Table of Fermi velocity, mean nearest-neighbour distance and maximum zone-centre phonon frequency without LO shift for crystals with the rock-salt structure

What follows are calculated Fermi velocity, mean nearest-neighbour distance and maximum zone-centre phonon frequency without LO shift for 16 crystals with the rock-salt structure. I did the calculations in the unnamed plane-wave code at the r2SCAN level.

```
crystal	mean Fermi velocity (×10⁵ m/s)	mean nearest-neighbour distance (Å)	max. phonon at Γ, no LO shift (cm⁻¹)
ThN	7.4	2.585	357
LaS	7.3	2.944	258
ScS	7.5	2.604	317
VB	4.3	2.134	635
ScC	6.0	2.339	432
VC	4.9	2.072	534
YSe	8.6	2.880	207
ThC	4.3	2.681	115
TaO	8.3	2.231	203
SiPb	13.5	2.907	175
NdS	2.4	2.888	253
YbTe	1.2	3.137	117
PaC	4.6	2.544	363
VN	4.5	2.049	384
TaB	6.3	2.292	590
ZrO	7.7	2.288	396
```

Of all the crystals here, YbTe has the largest mean nearest-neighbour distance, 3.137 Å, and VN the smallest mean nearest-neighbour distance, 2.049 Å. I see a general trend: a larger mean nearest-neighbour distance usually comes with a lower maximum zone-centre phonon frequency without LO shift. I'd point out ThN and TaO as a counterexample. ThN has a mean nearest-neighbour distance of 2.585 Å and TaO one of 2.231 Å, while their maximum zone-centre phonon frequencies without LO shift are 357 cm⁻¹ and 203 cm⁻¹, so the maximum zone-centre phonon frequency without LO shift of ThN is higher.